SIESTA 5.4.2 was used with WC for all entries. The table holds effective hole mass and minimum direct gap. It covers 10 crystals that contain aluminium. A separate method was used for the structures. They were relaxed with PBE first.

| crystal | hole mass (mₑ) | minimum direct gap (eV) |
|---|---|---|
| NaLiAl2O4 (Pc) | 2.86 | 4.273 |
| LuScAl2O6 (P-3m1) | 1.12 | 3.955 |
| LaScAl2O6 (R32) | 0.98 | 3.783 |
| ScAl2InO6 (R3) | 2.14 | 3.329 |
| GaAlN2 (Pmn2_1) | 0.58 | 2.785 |
| LaAl2BiO6 (R32) | 1.84 | 2.628 |
| Al2Ga3N5 (I-4m2) | 0.52 | 2.345 |
| Al2SeS (Pmn2_1) | 0.97 | 1.684 |
| Al6BAs6P (Imm2) | 0.26 | 1.018 |
| Al3B3AsP5 (Pmm2) | 0.31 | 0.576 |

Among these crystals, NaLiAl2O4 has the largest effective hole mass. Al6BAs6P has the smallest one. Compare the minimum direct gap with the effective hole mass. Crystals with a larger minimum direct gap mostly have a larger effective hole mass too. This is a tendency, not a rule. LuScAl2O6 and ScAl2InO6 break this trend. LuScAl2O6 has the larger minimum direct gap of the two, 3.955 eV against 3.329 eV. Yet its effective hole mass is smaller: 1.12 mₑ against 2.14 mₑ. Averages help here. The 5 crystals that contain oxygen reach a mean effective hole mass of 1.79 mₑ. The rest give a mean of 0.53 mₑ.